**Calculated density of states near the Fermi level and formation energy for crystals that contain molybdenum**

This table lists the density of states near the Fermi level and formation energy of 14 crystals that contain molybdenum. The values were calculated with rev-vdW-DF2 in Quantum ESPRESSO. The mean atomic mass follows from the formula alone. No calculation was needed for it.

| crystal | structure | mean atomic mass (u) | DOS within 0.2 eV of the Fermi level (states/eV per atom) | formation energy (eV/atom) |
|---|---|---|---|---|
| ZrMoCl4 | P2/m | 54.83 | 0.3 | −1.289 |
| MoSnS4 | C2/m | 57.15 | 0.4 | −0.545 |
| TaMoS4 | P-6m2 | 67.52 | 0.4 | −1.112 |
| NbMoSe2S2 | P-6m2 | 68.49 | 0.5 | −0.952 |
| PtMoS4 | P2/m | 69.88 | 0.6 | −0.472 |
| PtMoS4 | C2/m | 69.88 | 0.5 | −0.468 |
| MoSnSe2S2 | Cm | 72.79 | 0.4 | −0.375 |
| WMoP2Br2 | P-6m2 | 83.59 | 1.0 | −0.046 |
| ZrMoSnSe6 | P3m1 | 86.63 | 0.3 | −0.640 |
| Mo3Sn2Pb2C3 | P3m1 | 97.57 | 0.5 | 0.456 |
| MoPbSe4 | P3m1 | 103.17 | 0.7 | −0.109 |
| MoSn2Te6 | R-3 | 122.11 | 0.6 | −0.106 |
| HfMoTe3Se | P3m1 | 122.70 | 0.3 | −0.559 |
| ReMoTe4 | Cm | 132.09 | 0.4 | −0.022 |

The mean atomic mass and the formation energy seem to rise together. There may be exceptions to this. Comparing HfMoTe3Se and WMoP2Br2 shows an exception. The mean atomic mass is higher for HfMoTe3Se (122.70 u) than for WMoP2Br2 (83.59 u). The formation energy, however, is lower for HfMoTe3Se (−0.559 eV/atom) than for WMoP2Br2 (−0.046 eV/atom). Another case is ZrMoSnSe6 compared with PtMoS4 (C2/m). Here ZrMoSnSe6 has 86.63 u for the mean atomic mass and PtMoS4 (C2/m) has 69.88 u. For the formation energy, the value of ZrMoSnSe6 is −0.640 eV/atom and that of PtMoS4 (C2/m) is −0.468 eV/atom. This means that ZrMoSnSe6 has the higher mean atomic mass but a lower formation energy. The table spans values of the formation energy from −1.289 eV/atom to 0.456 eV/atom. The top value is found for Mo3Sn2Pb2C3. The bottom value is found for ZrMoCl4.

Not every crystal here has been made. Some exist only on paper. The calculations do not tell us which ones can be made.